# Results for crystals of four elements: minimum direct gap, formation energy and volume per atom

In this round I calculated minimum direct gap, formation energy and volume per atom for 11 crystals of four elements using VASP with PBEsol, and I list the values here.

| crystal | structure | minimum direct gap (eV) | formation energy (eV/atom) | volume per atom (Å³) |
|---|---|---|---|---|
| MgZnCdO3 | Cmc2_1 | 0.9 | -1.73 | 13.09 |
| CsLaTi2O6 | P4/mmm | 1.7 | -3.06 | 12.40 |
| ZnBe3Se2S2 | R3m | 2.6 | -0.84 | 16.83 |
| Cd5HgSe2S4 | P3m1 | 0.3 | -0.52 | 26.08 |
| Cs4PdPtC4 | P-3m1 | 1.5 | 0.00 | 28.27 |
| KHf2BiO6 | Fm-3m | 1.0 | -2.65 | 13.62 |
| Ba3Nb2PbO9 | P6_3/mmc | 2.8 | -2.71 | 16.58 |
| BaTiSO2 | P4/mmm | 0.8 | -2.47 | 15.91 |
| LaLu2AlO6 | Pmn2_1 | 3.5 | -3.27 | 13.05 |
| Zn2BeHgTe4 | C2 | 0.9 | -0.29 | 27.91 |
| NaLiZnS2 | I-4m2 | 2.1 | -1.03 | 18.32 |

On the whole, a larger volume per atom is mostly found in the crystals whose formation energy is higher. The trend fails for MgZnCdO3 and Ba3Nb2PbO9. MgZnCdO3 leads in formation energy, -1.73 eV/atom to -2.71 eV/atom, and yet its volume per atom of 13.09 Å³ is smaller than the 16.58 Å³ of Ba3Nb2PbO9. I split the table: the mean volume per atom is 14.11 Å³ for the 6 crystals that contain oxygen and 23.48 Å³ for the remaining ones.